Calculated mean nearest-neighbour distance, formation energy and density of states near the Fermi level for crystals that contain tungsten

We calculated the mean nearest-neighbour distance, formation energy and density of states near the Fermi level of 8 crystals that contain tungsten with r2SCAN. The calculations were run in VASP 6.6.1, and the results are collected in the table below.

```
crystal          mean nearest-neighbour distance (Å)  formation energy (eV/atom)  DOS within 0.2 eV of the Fermi level (states/eV per atom)
TiW3 (C2/m)                                   2.7138                       −0.05                                                       0.69
CoIrRuW (Pmmm)                                2.6431                       −0.09                                                       0.44
GaW3 (Pm-3n)                                  2.5594                        0.05                                                       0.36
Co5IrWMo (Amm2)                               2.5118                        0.00                                                       0.53
Hf2NbWC4 (C2/m)                               2.2349                       −0.77                                                       0.31
TiW2N3 (P-6m2)                                2.1570                       −0.83                                                       0.36
ZrWN (Cm)                                     2.1276                       −0.85                                                       0.32
VWO5 (I4mm)                                   1.8174                       −2.25                                                       0.32
```

- Broadly, the formation energy follows the mean nearest-neighbour distance: a larger mean nearest-neighbour distance mostly goes with a higher formation energy.
- TiW3 and GaW3 show an exception. The mean nearest-neighbour distance is larger for TiW3 (2.7138 Å, against 2.5594 Å for GaW3), yet the formation energy of TiW3 is lower: −0.05 eV/atom against 0.05 eV/atom.
- Among these crystals the mean nearest-neighbour distance is largest for TiW3 and smallest for VWO5, with values of 2.7138 Å and 1.8174 Å.